**Table of estimated Vickers hardness and transverse speed of sound for crystals that contain antimony**

This table covers estimated Vickers hardness and transverse speed of sound for 7 crystals that contain antimony. The numbers come from calculations. They were run in CP2K 2026.2 with PBE+D3.

```
crystal           estimated Vickers hardness (GPa)  transverse speed of sound (km/s)
InAlSb2 (R3m)                                    4                               2.2
Al3Sb2As (I-4m2)                                 5                               2.9
Ga4Sb3P (P-43m)                                  5                               2.6
Al3GaSb2As2 (Pm)                                 5                               2.9
Al4SbAs3 (Amm2)                                  6                               3.2
GaBSbAs (R3m)                                    9                               3.2
B4SbAs3 (P-43m)                                 17                               4.5
```

The transverse speed of sound and the estimated Vickers hardness tend to rise together. A higher transverse speed of sound usually comes with a higher estimated Vickers hardness. Some crystals may not follow. Among these crystals, B4SbAs3 has the highest transverse speed of sound. InAlSb2 has the lowest one.